For this exercise we calculated the ionisation energy, electron affinity and minimum direct gap of 14 films that contain oxygen with LDA, using CP2K, and collected the results in the table. Before the calculations, all structures were relaxed with a different method, PBE.

| crystal | crystal structure | film | ionisation energy (eV) | electron affinity (eV) | minimum direct gap (eV) |
|---|---|---|---|---|---|
| MgZnCdO3(11-20) | P3m1 | 6.3 Å | 5.545 | 4.7 | 0.9 |
| ZrSO(100) | P4/nmm | 19.9 Å | 6.225 | 5.2 | 1.1 |
| In2O3(0001) | R-3c | 9.8 Å | 6.907 | 5.7 | 1.2 |
| SnSiO4(010) | Cmmm | 13.0 Å | 7.800 | 6.6 | 1.3 |
| ScZnInO4(11-20) | R3m | 6.9 Å | 5.851 | 4.2 | 1.6 |
| Ga2O3(100) | C2/m | 6.1 Å | 7.503 | 5.6 | 1.9 |
| MgZnO2(010) | Cm | 8.3 Å | 6.057 | 4.1 | 1.9 |
| TiO2(001) | C2/m | 6.3 Å | 7.248 | 4.9 | 2.6 |
| Y2O3(0001) | R-3c | 15.2 Å | 3.829 | 1.3 | 2.6 |
| Na4ZrCO6(100) | C2 | 14.0 Å | 4.621 | 1.8 | 3.0 |
| ScAlO3(001) | C2/m | 19.2 Å | 6.460 | 2.8 | 3.8 |
| Y2Si2O7(110) | C2/m | 16.3 Å | 6.668 | 2.6 | 4.1 |
| LaOF(110) | half-Heusler | 8.2 Å | 5.228 | 1.2 | 4.1 |
| ScHO2(010) | Pnma | 6.5 Å | 6.584 | 2.4 | 4.2 |

Compare the minimum direct gap with the electron affinity: where the first is larger, the second is usually smaller. A counterexample is found in SnSiO4(010) and MgZnCdO3(11-20): 1.3 eV against 0.9 eV in minimum direct gap, so SnSiO4(010) has the larger minimum direct gap, but 6.6 eV against 4.7 eV in electron affinity, so its electron affinity is larger.